For this report, 7 hafnium-doped crystals were studied. Their change in volume per atom, distance to the site's neighbours and density of states near the Fermi level, as calculated with r2SCAN in the unnamed code, are shown in the table.

```
crystal      crystal structure                      defect  change in volume (%)  mean distance to neighbours (Å)  DOS within 0.4 eV of the Fermi level (states/eV per atom)
BaMg2Zn2Si3              P-4m2  Hf-doped, cell of 32 atoms                  -3.9                           3.2889                                                       0.22
La2Zn17                   R-3m  Hf-doped, cell of 38 atoms                  -2.8                           3.2319                                                       0.23
FeNi3               Cu3Au type  Hf-doped, cell of 32 atoms                   2.4                           2.5747                                                       0.57
MoP                    WC type  Hf-doped, cell of 36 atoms                   1.2                           2.5244                                                       0.41
Zr5Ga2C3                  R-3m  Hf-doped, cell of 30 atoms                  -0.3                           2.3716                                                       0.29
VB2                     P6/mmm  Hf-doped, cell of 24 atoms                   3.8                           2.3652                                                       0.38
Sc2C                 CdI2 type  Hf-doped, cell of 27 atoms                  -0.6                           2.2079                                                       0.75
```

Hf-doped Sc2C has the highest density of states near the Fermi level in the table (0.75 states/eV per atom), while the lowest density of states near the Fermi level belongs to Hf-doped BaMg2Zn2Si3 (0.22 states/eV per atom). In most cases, a crystal with a larger distance to the site's neighbours has a lower density of states near the Fermi level. Hf-doped FeNi3 departs from this tendency: its distance to the site's neighbours is larger than that of Hf-doped Zr5Ga2C3 (2.5747 Å against 2.3716 Å), yet its density of states near the Fermi level is higher (0.57 states/eV per atom against 0.29 states/eV per atom).